### Table of effective electron mass, lattice parameter b, lattice parameter c and volume per atom for crystals of space group P2 that contain oxygen

All values of effective electron mass, lattice parameter b, lattice parameter c and volume per atom in this table come from SCAN calculations performed with VASP on 6 crystals of space group P2 that contain oxygen.

| crystal | electron mass (mₑ) | b (Å) | c (Å) | volume per atom (Å³) |
|---|---|---|---|---|
| HfSiGeO6 | 0.6 | 6.09 | 5.5946 | 17.9 |
| ZrSiGeO6 | 0.7 | 6.13 | 5.6508 | 18.3 |
| SiGePbO6 | 0.7 | 6.00 | 5.5107 | 17.6 |
| LuYTa2O8 | 1.8 | 5.41 | 5.2714 | 12.0 |
| LaLuTa2O8 | 1.8 | 5.58 | 5.3473 | 12.8 |
| LuTa2AlO8 | 2.5 | 5.64 | 5.0520 | 11.2 |

Crystals with a larger effective electron mass tend to have a smaller volume per atom. An exception is ZrSiGeO6: its effective electron mass (0.7 mₑ) is larger than that of HfSiGeO6 (0.6 mₑ), yet its volume per atom, 18.3 Å³, is larger than that of HfSiGeO6 (17.9 Å³).